**Densities of states near the Fermi level computed for crystals that contain nickel**

For 6 crystals that contain nickel, densities of states near the Fermi level were computed at the WC level with FLEUR, as listed below. Structures were relaxed beforehand with r2SCAN. Mean atomic mass comes from the formula, not from the calculations.

```
crystal,structure,mean atomic mass (u),DOS within 0.2 eV of the Fermi level (states/eV per atom)
NbNi3,Pmmn,67,0.658
Al5Ni,P4/mmm,32,0.379
NiGe,Pnma,66,0.328
Al4Ni3Cu,Cmmm,43,0.319
LuNi5,P6/mmm,78,1.076
Ni4CuSn5,P4/m,89,0.550
```

The density of states near the Fermi level and the mean atomic mass tend to increase together across the table. The trend breaks for NbNi3 and Ni4CuSn5. Although the density of states near the Fermi level of NbNi3 is higher, at 0.658 states/eV per atom against 0.550 states/eV per atom, its mean atomic mass of 67 u is lower than the 89 u of Ni4CuSn5. The density of states near the Fermi level is highest for LuNi5 at 1.076 states/eV per atom and lowest for Al4Ni3Cu at 0.319 states/eV per atom.